Computed maximum gap near the Fermi level and change in volume per atom for point defects in crystals that contain zirconium

The table below gives the maximum gap near the Fermi level and change in volume per atom for 12 point defects in crystals that contain zirconium, all of them calculated with PBE in VASP 6.6.1.

```
crystal,crystal structure,defect,max. gap near the Fermi level (eV),change in volume (%)
ZrHf3O8,Pmm2,"Si-doped, cell of 24 atoms",3.952,-1.46
Ba2ZrSnO6,P4/mmm,"Hf-doped, cell of 40 atoms",1.932,-0.33
Zr2Fe2AsI,R3m,"Ge-doped, cell of 24 atoms",0.625,0.36
ZrHf2TiO8,Pmm2,6.25% N,0.750,0.87
Zr3HfO8,P-4m2,8.33% Y,4.153,0.99
BaZrO3,P4/mmm,"8.33% Cl, +1.5% biaxial strain in the (001) plane",2.756,1.24
ZrTiO4,I-4m2,"Nb-doped, cell of 30 atoms",2.542,1.45
BaZr2PbO6,Pmm2,8.33% F,3.430,1.56
ZrHfSi2O8,I-4m2,12.5% N,2.977,1.90
Zr2HfTiO8,P-42m,12.5% N,1.371,2.32
ZrO2,P4_2/nmc,25% N,1.014,2.90
Zr2TiSiO8,I-4m2,"La-doped, cell of 36 atoms",3.405,3.81
```

I see no systematic connection between the change in volume per atom and the maximum gap near the Fermi level in these data. Although the maximum gap near the Fermi level is almost equal for BaZr2PbO6 with 8.33% F (3.430 eV) and La-doped Zr2TiSiO8 (3.405 eV), the change in volume per atom is 1.56 % for the former and 3.81 % for the latter. At 4.153 eV, the maximum gap near the Fermi level of Zr3HfO8 with 8.33% Y is the largest in the table. The smallest maximum gap near the Fermi level, 0.625 eV, belongs to Ge-doped Zr2Fe2AsI.